The distance to the site's neighbours and maximum gap near the Fermi level of 11 point defects in crystals that contain silicon were computed with Quantum ESPRESSO, using PBE, and are shown in the following table.

| crystal | crystal structure | defect | mean distance to neighbours (Å) | max. gap near the Fermi level (eV) |
|---|---|---|---|---|
| Si5Ge | Imm2 | Ga-doped, cell of 30 atoms | 2.428 | 0.56 |
| Si2GeC3 | P3m1 | P-doped, cell of 24 atoms | 1.913 | 0.72 |
| SiGe3O8 | P2/m | 6.25% N | 1.892 | 0.79 |
| Ge2SiN4 | P2_1/m | 12.5% O | 1.931 | 1.24 |
| SiC | R3m | 4.76% N | 1.913 | 1.57 |
| Si3Ge3N8 | R-3m | Sb-doped, cell of 28 atoms | 2.018 | 1.59 |
| Hg6Si2O7 | – | 16.7% Zn, sheet | 1.881 | 2.02 |
| Si2GeO6 | C2 | Bi-doped, cell of 36 atoms | 2.109 | 3.14 |
| Si3N4 | I-43d | O-doped, cell of 28 atoms | 1.835 | 3.63 |
| SiGeO4 | I-4 | Ga-doped, cell of 30 atoms | 1.839 | 4.37 |
| SiO2 | P6_322 | Ge-doped, cell of 36 atoms | 1.744 | 5.02 |

Of the crystals in the table, Ge-doped SiO2 has the largest maximum gap near the Fermi level (5.02 eV) and Ga-doped Si5Ge the smallest (0.56 eV). On the whole, a larger maximum gap near the Fermi level goes together with a smaller distance to the site's neighbours in this table.

The tendency does not hold for Bi-doped Si2GeO6 and SiGe3O8 with 6.25% N. With 3.14 eV against 0.79 eV, Bi-doped Si2GeO6 has the larger maximum gap near the Fermi level, but with 2.109 Å against 1.892 Å, its distance to the site's neighbours is larger. Another such case is Sb-doped Si3Ge3N8 compared with P-doped Si2GeC3. The maximum gap near the Fermi level of Sb-doped Si3Ge3N8, 1.59 eV, is larger than the 0.72 eV found for P-doped Si2GeC3, yet the distance to the site's neighbours of Sb-doped Si3Ge3N8 (2.018 Å) is larger than that of P-doped Si2GeC3 (1.913 Å). The mean maximum gap near the Fermi level is 3.07 eV for the 5 crystals that contain oxygen and 1.55 eV for all others.